**Crystals that contain germanium: elastic constant C44, elastic constant C13, elastic constant C12 and elastic constant C33**

To get a feel for how such data can be read, we start from a table of 7 crystals that contain germanium. Their elastic constant C44, elastic constant C13, elastic constant C12 and elastic constant C33 were calculated with vdW-DF-cx in SIESTA 5.4.2.

\begin{tabular}{lrrrrr}
\hline
crystal & structure & C44 (GPa) & C13 (GPa) & C12 (GPa) & C33 (GPa) \\
\hline
GeS2 & I-42d & 32 & 28.7 & 2.77 & 52.23 \\
GeTe & R3m & 55 & 39.1 & 22.33 & 75.03 \\
GeSnO2 & P4mm & 25 & 12.9 & 94.78 & 38.77 \\
GeSe2 & CdI2 type & 14 & 32.5 & 38.73 & 35.33 \\
GePbSeS & R3m & 51 & 43.4 & 26.81 & 84.74 \\
GePbO2 & P4/nmm & 21 & 17.8 & 85.30 & 32.11 \\
ZnGeN2 & R3m & 70 & 81.0 & 118.87 & 299.48 \\
\hline
\end{tabular}

There is a clear trend between the elastic constant C33 and the elastic constant C44. On the whole, the crystals with a higher elastic constant C33 also show a higher elastic constant C44. The comparison of GeSe2 with GePbO2 goes against the trend. Although GeSe2 has the higher elastic constant C33 of the two, 35.33 GPa rather than 32.11 GPa, its elastic constant C44 is lower: 14 GPa against 21 GPa. Of all the crystals listed, ZnGeN2 has the highest elastic constant C33 (299.48 GPa) and GePbO2 the lowest (32.11 GPa).